**Results for crystals that contain bismuth: density, bulk modulus and Poisson's ratio**

The table below gives the density, bulk modulus and Poisson's ratio of 8 crystals that contain bismuth, as calculated with MACE-MPA-0+D3(BJ) in MACE.

```
crystal       structure  density (g/cm³)  bulk modulus (GPa)  Poisson's ratio
SiGeBi2Te6         P31m              6.7                  29            0.273
Bi2Sb2Te3S3        C2/m              6.4                  30            0.292
GeBiTe3           P-31m              6.8                  33            0.297
Bi5Sb3Se12           Pm              7.1                  34            0.323
BiSbSe3             R3m              6.9                  36            0.302
Y2BiSb3Br2O8       I4mm              6.7                  90            0.277
La4Pt4BiSb3       P-43m             10.2                  97            0.362
ScAlBi2O6         P-6m2              7.1                 139            0.353
```

The Poisson's ratio and the density broadly rise together: the crystals with a higher Poisson's ratio mostly have a higher density. This does not hold for Bi2Sb2Te3S3 and SiGeBi2Te6. The Poisson's ratio of Bi2Sb2Te3S3 is higher (0.292 against 0.273), but its density is lower, at 6.4 g/cm³ against 6.7 g/cm³. The Poisson's ratio is highest for La4Pt4BiSb3 (0.362) and lowest for SiGeBi2Te6 (0.273). The mean Poisson's ratio is 0.287 among the 3 crystals that contain tellurium and 0.323 among the others.